### Lead-doped crystals: substitution energy, change in volume per atom and maximum gap near the Fermi level

For 14 lead-doped crystals, the table gives the substitution energy, change in volume per atom and maximum gap near the Fermi level as calculated with PBE in Quantum ESPRESSO.

| crystal | crystal structure | defect | substitution energy (eV) | change in volume (%) | max. gap near the Fermi level (eV) |
|---|---|---|---|---|---|
| Sr2HfTiO6 | I4/m | Pb-doped, cell of 30 atoms | 4.19 | 0.33 | 2.656 |
| SrCaTi2O6 | I-42m | Pb-doped, cell of 40 atoms | 4.38 | 0.35 | 2.128 |
| AlInP2 | R3m | Pb-doped, cell of 28 atoms | 1.61 | 1.51 | 0.689 |
| GaInP2 | P-4m2 | Pb-doped, cell of 32 atoms | 1.61 | 1.56 | 0.457 |
| Al4AsP3 | Amm2 | Pb-doped, cell of 32 atoms | 2.38 | 2.60 | 0.812 |
| InCuO2 | P6_3/mmc | Pb-doped, cell of 32 atoms | 1.89 | 2.83 | 0.201 |
| Al2PN | P3m1 | Pb-doped, cell of 36 atoms | 1.85 | 3.34 | 0.599 |
| InAgS2 | I-42d | Pb-doped, cell of 32 atoms | 0.60 | 3.59 | 0.556 |
| GaAgSe2 | I-42d | Pb-doped, cell of 32 atoms | 0.80 | 3.69 | 0.205 |
| GaAlN2 | R3m | Pb-doped, cell of 28 atoms | 4.38 | 4.29 | 1.305 |
| YAl2N3 | P-3m1 | Pb-doped, cell of 24 atoms | 6.03 | 5.06 | 0.711 |
| Li2HfWO6 | R3 | Pb-doped, cell of 40 atoms | 4.20 | 5.62 | 2.140 |
| LiNbO3 | R-3 | Pb-doped, cell of 40 atoms | 3.98 | 6.56 | 2.591 |
| CaAlF5 | C2/c | Pb-doped, cell of 28 atoms | 7.09 | 7.34 | 4.536 |

- The highest substitution energy belongs to Pb-doped CaAlF5, with 7.09 eV. At the other end, the substitution energy of Pb-doped InAgS2 is lowest, with 0.60 eV.
- A larger maximum gap near the Fermi level largely goes together with a higher substitution energy, though not for every pair of crystals.
- Pb-doped LiNbO3 departs from this trend: its maximum gap near the Fermi level is larger than that of Pb-doped YAl2N3 (2.591 eV against 0.711 eV), yet its substitution energy is lower (3.98 eV against 6.03 eV).
- Pb-doped InAgS2 and Pb-doped InCuO2 form a further counterexample. Although Pb-doped InAgS2 has the larger maximum gap near the Fermi level (0.556 eV versus 0.201 eV), it has a lower substitution energy, with 0.60 eV against 1.89 eV for Pb-doped InCuO2.
- The 4 crystals that contain indium have a mean substitution energy of 1.43 eV, and the others one of 3.93 eV.

We consider neutral defects only, and the energies assume atoms exchanged with the pure elements.